Below are 13 crystals of space group Amm2 that contain oxygen. For each one, the table gives Young's modulus, formation energy and density. The values come from MACE-MPA-0+D3(BJ) calculations in MACE.

| crystal | Young's modulus (GPa) | formation energy (eV/atom) | density (g/cm³) |
|---|---|---|---|
| KHf2BiO6 | 187 | -2.928 | 8.2 |
| CsScHf2O6 | 160 | -3.271 | 7.3 |
| RbScHf2O6 | 181 | -3.319 | 6.9 |
| Ba3HfTi2O9 | 209 | -3.417 | 6.7 |
| SrZr2PbO6 | 160 | -3.065 | 6.6 |
| KScHf2O6 | 177 | -3.343 | 6.5 |
| Ba3Ti2SnO9 | 197 | -3.027 | 6.3 |
| Zn3CdO4 | 67 | -1.411 | 5.6 |
| AlIn3O4 | 67 | -1.726 | 5.3 |
| MgSn3O4 | 48 | -1.711 | 5.3 |
| Sr2ZrTiO6 | 157 | -3.392 | 5.1 |
| Mg2ZnCdO4 | 69 | -2.047 | 4.4 |
| MgSiAs2O8 | 97 | -1.844 | 4.0 |

The highest Young's modulus in the table belongs to Ba3HfTi2O9. The lowest belongs to MgSn3O4. There is a tendency here. A higher formation energy mostly means a lower Young's modulus. Compare KHf2BiO6 with Sr2ZrTiO6. KHf2BiO6 has the higher formation energy: -2.928 eV/atom against -3.392 eV/atom. Its Young's modulus is higher, though: 187 GPa against 157 GPa. For the 3 crystals that contain magnesium, the mean Young's modulus comes to 71 GPa. For all other crystals, it comes to 156 GPa.